The table below lists the density of states near the Fermi level and Fermi velocity of 12 crystals that contain platinum, all calculated with WC in FLEUR. The geometries entering these calculations come from an earlier relaxation with r2SCAN.

| crystal | DOS within 0.2 eV of the Fermi level (states/eV per atom) | mean Fermi velocity (×10⁵ m/s) |
|---|---|---|
| PtRh3 (I4/mmm) | 1.499 | 4.02 |
| CuPtMo2 (P4mm) | 0.749 | 2.76 |
| TiAlPt2 (P4/mmm) | 0.714 | 3.54 |
| AgPtBi2 (P-3m1) | 0.364 | 7.46 |
| Fe2PtSn (F-43m) | 0.554 | 4.51 |
| PtW (Pmma) | 0.656 | 3.96 |
| AuPt (R-3m) | 0.611 | 6.29 |
| GaFe2Pt (F-43m) | 0.494 | 4.25 |
| Ag3Pt (I4/mmm) | 0.303 | 8.94 |
| PtRu (WC type) | 1.387 | 3.58 |
| TaPt (Pmma) | 0.796 | 3.98 |
| Pd3Pt (I4/mmm) | 2.082 | 2.61 |

The highest density of states near the Fermi level in the table belongs to Pd3Pt (2.082 states/eV per atom), the lowest to Ag3Pt (0.303 states/eV per atom). The Fermi velocity and the density of states near the Fermi level run roughly against each other: a higher Fermi velocity usually comes with a lower density of states near the Fermi level. The trend does not hold for PtRh3 and TiAlPt2. With 4.02 ×10⁵ m/s, PtRh3 has the higher Fermi velocity (against 3.54 ×10⁵ m/s for TiAlPt2), but its density of states near the Fermi level is higher: 1.499 states/eV per atom against 0.714 states/eV per atom.